For 14 zinc vacancies, the defect formation energy, maximum shift of a host atom and outward shift of the neighbours come from calculations with PBEsol in VASP. The table collects them.

```
crystal      crystal structure                                                               defect  defect formation energy (eV)  max. shift of a host atom (Å)  mean outward shift of neighbours (Å)
Na2Zn2O3                P2_1/c                                         Zn vacancy, cell of 27 atoms                          4.77                           0.55                                 0.290
ZnCuO2                    P3m1                                         Zn vacancy, cell of 35 atoms                          4.17                           0.40                                 0.210
CaZn2SbAs                 P3m1                           Zn vacancy (4-fold site), cell of 29 atoms                          0.89                           0.30                                −0.193
Zn2SnO4                 spinel                                         Zn vacancy, cell of 27 atoms                          5.65                           0.25                                 0.158
Zn2PBr                     R3m                           Zn vacancy (3-fold site), cell of 27 atoms                          2.44                           0.23                                −0.230
HgZnTe2                  P-4m2                                         Zn vacancy, cell of 31 atoms                          1.86                           0.22                                −0.209
CaZn2Sb2                 P-3m1                                         Zn vacancy, cell of 29 atoms                          0.91                           0.17                                −0.117
MgZnO2                    R-3m                                         Zn vacancy, cell of 27 atoms                          4.91                           0.14                                 0.137
ZnCdSe2                  P-4m2  Zn vacancy, +3% biaxial strain in the (001) plane, cell of 31 atoms                          3.25                           0.12                                −0.059
Mg3Zn5Se4S4                 Pm                           Zn vacancy (site 4 of 5), cell of 31 atoms                          3.88                           0.11                                −0.008
Zn4CdS5                    R3m                           Zn vacancy (site 4 of 4), cell of 29 atoms                          4.16                           0.10                                −0.037
HfZn2              cubic Laves                                         Zn vacancy, cell of 23 atoms                          1.52                           0.08                                −0.072
Ba2ZnMoO6                Fm-3m                                         Zn vacancy, cell of 39 atoms                          5.87                           0.07                                 0.053
ZnNi2Ge                Heusler                                         Zn vacancy, cell of 31 atoms                          0.72                           0.05                                −0.026
```

- At the top of the range in outward shift of the neighbours is the Zn vacancy in Na2Zn2O3, with 0.290 Å. At the bottom is the Zn vacancy in Zn2PBr, with −0.230 Å.
- As a tendency, the defect formation energy is higher in crystals whose outward shift of the neighbours is larger.
- An exception to the trend: the Zn vacancy in ZnNi2Ge has a larger outward shift of the neighbours than the Zn vacancy in Zn2PBr (−0.026 Å against −0.230 Å), but a lower defect formation energy (0.72 eV against 2.44 eV).
- The Zn vacancy in Na2Zn2O3 and the Zn vacancy in Ba2ZnMoO6 also break the trend. The Zn vacancy in Na2Zn2O3 has the larger outward shift of the neighbours (0.290 Å against 0.053 Å), but its defect formation energy is lower (4.77 eV against 5.87 eV).

Each defect is neutral. Its energy is given for atoms exchanged with the pure elements.